# Density of states near the Fermi level and work function across films with (001) faces that contain gold

Below are calculated values of the density of states near the Fermi level and work function for 14 films with (001) faces that contain gold. The method throughout was PBE, run in Quantum ESPRESSO.

| crystal | crystal structure | film | DOS within 0.2 eV of the Fermi level (states/eV per atom) | work function (eV) |
|---|---|---|---|---|
| Au(001) | – | 10 Å, Au at the surface | 0.31 | 5.076 |
| Au2Mo3(001) | – | 8 Å, Au at the surface | 0.95 | 5.040 |
| CuAu4(001) | C2/m | 17.5 Å | 0.29 | 4.994 |
| Ta2Au(001) | – | 10 Å, Au at the surface | 0.94 | 4.972 |
| Sc3Ag4Au2(001) | – | 14 Å, Au at the surface | 0.71 | 4.829 |
| Al3Cu2Au(001) | – | 13 Å, Au at the surface | 0.30 | 4.621 |
| InCuAu(001) | Cmcm | 6.8 Å | 0.46 | 4.503 |
| Cu2Au3(001) | – | 10 Å, Cu at the surface | 0.31 | 4.231 |
| Fe2Au3(001) | – | 10 Å, Fe at the surface | 1.15 | 4.186 |
| Au3Sn8Sb4(001) | – | 10 Å, Sb at the surface | 0.41 | 4.164 |
| In2AuSn2(001) | C2/m | 12.7 Å | 0.50 | 4.014 |
| Au3Sn8Pb4(001) | – | 10 Å, Pb at the surface | 0.51 | 3.874 |
| In4Au3Sn8(001) | – | 10 Å, In at the surface | 0.44 | 3.818 |
| Na3Au2Hg(001) | – | 8 Å, Au at the surface | 0.35 | 3.136 |

For work function, the extremes are Au(001) at 5.076 eV and Na3Au2Hg(001) at 3.136 eV, the former being the largest and the latter the smallest in the set. In this table there is no clear relation between work function and density of states near the Fermi level. Nearly matching work function values, 4.186 eV for Fe2Au3(001) and 4.164 eV for Au3Sn8Sb4(001), sit alongside a clear difference in density of states near the Fermi level, 1.15 states/eV per atom against 0.41 states/eV per atom. Taking only the 4 crystals that contain tin gives a mean work function of 3.968 eV. The rest of the table gives 4.559 eV.